Calculations with PET-OMAD-S in UPET gave bulk modulus, formation energy and volume per atom for 12 crystals of space group Im-3m. The results are listed below.

| crystal | bulk modulus (GPa) | formation energy (eV/atom) | volume per atom (Å³) |
|---|---|---|---|
| TiRu4Si3 | 249 | -0.83 | 12.6 |
| Al4RuOs3 | 228 | -0.42 | 13.3 |
| Ti4BeRu3 | 182 | -0.54 | 13.8 |
| Zr4Pt7Ge6 | 172 | -0.79 | 16.5 |
| Sc4AgRh3 | 127 | -0.80 | 16.8 |
| Li3ScPd4 | 90 | -0.56 | 14.0 |
| Y4Cu3Ir | 88 | -0.39 | 19.8 |
| Y3ScCu4 | 76 | -0.22 | 19.2 |
| TeSe3 | 74 | 0.06 | 23.9 |
| AgSe3 | 71 | -0.01 | 20.4 |
| InSb7 | 64 | 0.15 | 25.9 |
| Te3Se | 55 | 0.02 | 28.7 |

TiRu4Si3 has the highest bulk modulus in the table, 249 GPa. The lowest bulk modulus belongs to Te3Se, with 55 GPa. Crystals with a larger volume per atom mostly have a lower bulk modulus. Compare Zr4Pt7Ge6 and Li3ScPd4. For Zr4Pt7Ge6, the volume per atom is 16.5 Å³, for Li3ScPd4 it is 14.0 Å³. So the volume per atom of Zr4Pt7Ge6 is larger. But the bulk modulus of Zr4Pt7Ge6, 172 GPa, is higher than that of Li3ScPd4, 90 GPa. Compare Ti4BeRu3 and Li3ScPd4. The volume per atom is 13.8 Å³ and 14.0 Å³, nearly equal. The bulk modulus is 182 GPa and 90 GPa, clearly different. 3 crystals contain ruthenium. Their mean bulk modulus is 220 GPa. For the others it is 91 GPa.